## Computed work function, surface energy and mean nearest-neighbour distance of selected films with (110) faces

This entry collects calculated values of the work function, surface energy and mean nearest-neighbour distance for 8 films with (110) faces. All calculations were carried out in the unnamed plane-wave code at the r2SCAN level.

```
crystal      crystal structure    film  work function (eV)  surface energy (J/m²)  mean nearest-neighbour distance (Å)
Ra(110)                    bcc  17.9 Å               2.323                  0.275                               4.5169
LaAs(110)            rock salt  11.0 Å               3.319                  1.242                               3.0136
Na3Bi(110)               Fm-3m   8.1 Å               3.628                  0.433                               3.1555
TiSiGe(110)               F222   4.2 Å               3.875                  1.703                               2.4916
PbBi(110)               P4/mmm  12.5 Å               3.911                  0.336                               3.3956
Cu(110)                    fcc  11.3 Å               4.381                  1.821                               2.4743
InAs(110)            rock salt  12.0 Å               4.802                  0.590                               2.7516
NiCu(110)               P4/mmm   5.2 Å               4.879                  2.241                               2.4413
```

Crystals with a larger mean nearest-neighbour distance tend, on the whole, to have a lower surface energy. The tendency does not hold for LaAs(110) and InAs(110). With a mean nearest-neighbour distance of 3.0136 Å, LaAs(110) exceeds InAs(110) (2.7516 Å) in this respect, but its surface energy of 1.242 J/m² is higher than that of InAs(110), which is 0.590 J/m². At the upper end of the surface energy values stands NiCu(110), with 2.241 J/m². At the lower end stands Ra(110), with 0.275 J/m².